## Distance to the site's neighbours and substitution energy of antimony-doped crystals

Each row is one of 16 antimony-doped crystals. The columns give the distance to the site's neighbours and substitution energy. These are calculated values (MACE-MPA-0, MACE 0.3.16).

| crystal | crystal structure | defect | mean distance to neighbours (Å) | substitution energy (eV) |
|---|---|---|---|---|
| Ba2ZrTiO6 | Fm-3m | Sb-doped, cell of 40 atoms | 2.0555 | 6.13 |
| Sn4Se7S | – | Sb-doped, sheet, cell of 36 atoms | 2.9274 | 1.36 |
| Mg5ZnO6 | P2/m | Sb-doped, cell of 48 atoms | 2.2877 | 4.51 |
| TiZn2O4 | P4_322 | Sb-doped, cell of 28 atoms | 2.0387 | 5.14 |
| V6Ni16Si7 | Fm-3m | Sb-doped, cell of 29 atoms | 2.3752 | 2.70 |
| AlN | zinc blende | Sb-doped, cell of 54 atoms | 2.0651 | 5.42 |
| Ag2HgSiSe2S2 | C2 | Sb-doped, cell of 32 atoms | 2.5585 | 1.05 |
| Si3H | – | Sb-doped, sheet, cell of 32 atoms | 2.5790 | 0.98 |
| Zr3Sn | Pm-3n | Sb-doped, cell of 32 atoms | 3.1203 | -0.30 |
| TaWSe4 | – | Sb-doped, sheet, cell of 36 atoms | 2.7653 | 3.61 |
| SiO2 | P4_12_12 | Sb-doped, cell of 24 atoms | 1.9973 | 5.86 |
| ZnCo2S4 | spinel | Sb-doped, cell of 28 atoms | 2.5261 | 1.89 |
| Ge | P6_3/mmc | Sb-doped, cell of 32 atoms | 2.6351 | 0.45 |
| Hf3SiO8 | Immm | Sb-doped, cell of 48 atoms | 2.0241 | 2.71 |
| In2Ag2Se3S | C2 | Sb-doped, cell of 32 atoms | 2.7443 | 1.12 |
| MgZn2O3 | P-3m1 | Sb-doped, +3% biaxial strain in the (0001) plane, cell of 24 atoms | 2.2910 | 6.31 |

Sb-doped Zr3Sn has the largest distance to the site's neighbours in the table, with 3.1203 Å. Sb-doped SiO2 has the smallest distance to the site's neighbours, with 1.9973 Å. Crystals with a higher substitution energy tend to have a smaller distance to the site's neighbours.

Compare Sb-doped MgZn2O3 (substitution energy 6.31 eV, distance to the site's neighbours 2.2910 Å) with Sb-doped Hf3SiO8 (substitution energy 2.71 eV, distance to the site's neighbours 2.0241 Å). Sb-doped MgZn2O3 has the higher substitution energy, yet the larger distance to the site's neighbours. Group the crystals by whether they contain oxygen. The 6 that do have a mean distance to the site's neighbours of 2.1157 Å. Those that do not have a mean of 2.6296 Å.